# Calculated mean nearest-neighbour distance, band gap, density and lattice parameter b for crystals of space group Immm that contain germanium

PBEsol calculations with the unnamed plane-wave code were performed for 11 crystals of space group Immm that contain germanium, and the resulting mean nearest-neighbour distance, band gap, density and lattice parameter b are given in the table.

| crystal | mean nearest-neighbour distance (Å) | band gap (eV) | density (g/cm³) | b (Å) |
|---|---|---|---|---|
| Hf3GeO8 | 1.977 | 2.25 | 8.7 | 6.692 |
| Hf2GeSnO8 | 1.974 | 1.97 | 8.0 | 6.668 |
| Si3GeSn4O16 | 1.851 | 1.75 | 6.1 | 6.462 |
| HfGe3O8 | 1.911 | 1.59 | 7.1 | 6.352 |
| Ti2GeSnO8 | 1.927 | 1.54 | 5.4 | 6.504 |
| Zr4GeO10 | 2.139 | 1.25 | 6.3 | 5.019 |
| Ge3SnO8 | 1.905 | 1.20 | 6.4 | 6.347 |
| Ti2SiGeO8 | 1.846 | 1.18 | 4.7 | 6.322 |
| Hf2GeO6 | 2.111 | 0.78 | 9.5 | 4.973 |
| LiGe | 2.454 | 0.00 | 3.5 | 5.357 |
| Mn3Fe6SiGe2 | 2.394 | 0.00 | 8.6 | 5.592 |

Among the crystals listed, Hf3GeO8 exhibits the largest lattice parameter b, at 6.692 Å, while Hf2GeO6 exhibits the smallest, at 4.973 Å. In most cases, the lattice parameter b is larger where the band gap is larger.

One counterexample is found in Zr4GeO10, whose band gap is larger than that of Ti2SiGeO8 (1.25 eV against 1.18 eV) while its lattice parameter b is smaller (5.019 Å against 6.322 Å). For the 4 crystals that contain tin, the lattice parameter b averages 6.495 Å, against 5.758 Å for all other entries.

With PBEsol, band gaps are generally underestimated relative to measurement.